Table 1 lists the minimum direct gaps of 9 crystals that contain oxygen, calculated at the G0W0@PBE level with VASP 6.6.1. Structural relaxation had been carried out beforehand with r2SCAN+rVV10. The column of mean atomic masses follows from the composition alone and required no calculation.

```
crystal         mean atomic mass (u)  minimum direct gap (eV)
MgH2O2 (P-3m1)                    12                     7.59
CO2 (rutile)                      15                    10.97
PbO (P4/nmm)                     112                     2.32
GeO (P4/nmm)                      44                     2.52
GeSnO2 (P4mm)                     56                     2.61
Ge2OF2 (C2/m)                     40                     4.89
BaO (P4/nmm)                      77                     4.69
CdH2O2 (P-3m1)                    29                     3.89
Sn2OF2 (C2/m)                     58                     3.60
```

Of all entries, CO2 has the largest minimum direct gap (10.97 eV) and PbO the smallest (2.32 eV). There is a clear tendency for the minimum direct gap to be smaller in crystals whose mean atomic mass is higher. Exceptions do occur. BaO has a higher mean atomic mass than GeO (77 u against 44 u), yet its minimum direct gap is larger (4.69 eV against 2.52 eV).